Results for crystals of three elements: formation energy, density and mean nearest-neighbour distance

For 10 crystals of three elements I computed the formation energy, density and mean nearest-neighbour distance with PBE in CP2K. The table gives the results. Unlike the other columns, the mean atomic mass follows directly from the formula.

| crystal | structure | mean atomic mass (u) | formation energy (eV/atom) | density (g/cm³) | mean nearest-neighbour distance (Å) |
|---|---|---|---|---|---|
| BaZrAl6 | P4/mmm | 48.81 | -0.118 | 3.881 | 2.9876 |
| Ge4SeS7 | R3m | 49.49 | -0.180 | 3.967 | 2.4533 |
| BiPO5 | Cc | 45.71 | -1.363 | 5.168 | 1.6260 |
| Ga3AlN4 | Cm | 36.52 | -0.689 | 5.235 | 1.9399 |
| SiGe5N8 | I-4 | 35.95 | -0.060 | 5.248 | 1.8240 |
| TiCo6Si6 | P6/mmm | 43.84 | -0.484 | 6.206 | 2.3601 |
| TiMo3N4 | Pm-3m | 48.97 | -0.518 | 8.024 | 2.1640 |
| HfCr3N4 | Pm-3m | 48.81 | -0.901 | 8.190 | 2.1471 |
| YAlIr | Imma | 102.70 | -0.839 | 9.232 | 2.7929 |
| GaIr2Bi | P-6m2 | 165.79 | 0.086 | 13.955 | 2.6400 |

Crystals with a higher mean atomic mass mostly have a larger mean nearest-neighbour distance as well. This does not hold for Ge4SeS7 and BaZrAl6. With 49.49 u against 48.81 u, Ge4SeS7 has the higher mean atomic mass, yet its mean nearest-neighbour distance is smaller: 2.4533 Å against 2.9876 Å.